Results for crystals of space group Pm-3m: density of states near the Fermi level and volume per atom

We calculated the density of states near the Fermi level and volume per atom of 10 crystals of space group Pm-3m with PBE, using GPAW. The results are collected in the table.

```
crystal   DOS within 0.2 eV of the Fermi level (states/eV per atom)  volume per atom (Å³)
V4N                                                            1.29                 12.21
Ti3AlGe                                                        0.96                 20.42
Mn3AlC                                                         0.74                 11.05
TiTa3P4                                                        0.72                 16.11
Mn3GeC                                                         0.67                 10.96
Mn3ZnC                                                         0.62                 11.63
Ti3AlB                                                         0.61                 15.55
TiNb3N4                                                        0.49                 10.48
ScSn3As4                                                       0.28                 23.62
Zn4Se3S                                                        0.25                 18.62
```

The density of states near the Fermi level does not follow the volume per atom in any clear way here. Averaged over the 3 crystals that contain carbon, the volume per atom is 11.21 Å³. The remaining crystals give a mean of 16.72 Å³. No crystal in the table exceeds the volume per atom of ScSn3As4, which is 23.62 Å³, and none falls below that of TiNb3N4, which is 10.48 Å³.